We calculated the mean nearest-neighbour distance and maximum atomic spin moment for 11 crystals of space group Pmmm with PBEsol in VASP. The results are given in the table.

| crystal | mean nearest-neighbour distance (Å) | max. spin moment of an atom (μB) |
|---|---|---|
| MnFe6Co5 | 2.422 | 2.72 |
| Ti2NbVO8 | 1.962 | 1.24 |
| MnFe2Pd5Pt4 | 2.703 | 3.76 |
| FeNi5 | 2.453 | 2.64 |
| ZnCrTe2 | 2.805 | 3.40 |
| TiNb2VO8 | 1.981 | 1.36 |
| KHf2FeO6 | 2.031 | 3.12 |
| TiNb2MoO8 | 1.988 | 0.44 |
| Co3Ni7PdPt | 2.457 | 1.73 |
| MnRuO4 | 1.902 | 2.52 |
| SrCaZrMnO6 | 2.079 | 2.65 |

On the whole, the mean nearest-neighbour distance was larger where the maximum atomic spin moment was larger. One exception was KHf2FeO6. Its maximum atomic spin moment of 3.12 μB was larger than the 1.73 μB of Co3Ni7PdPt, but its mean nearest-neighbour distance of 2.031 Å was smaller than the 2.457 Å of Co3Ni7PdPt. The mean nearest-neighbour distance was largest for ZnCrTe2 and smallest for MnRuO4, with values of 2.805 Å and 1.902 Å.

Calculations of this kind did not show whether all of these crystals can be made, and some of them exist only on paper.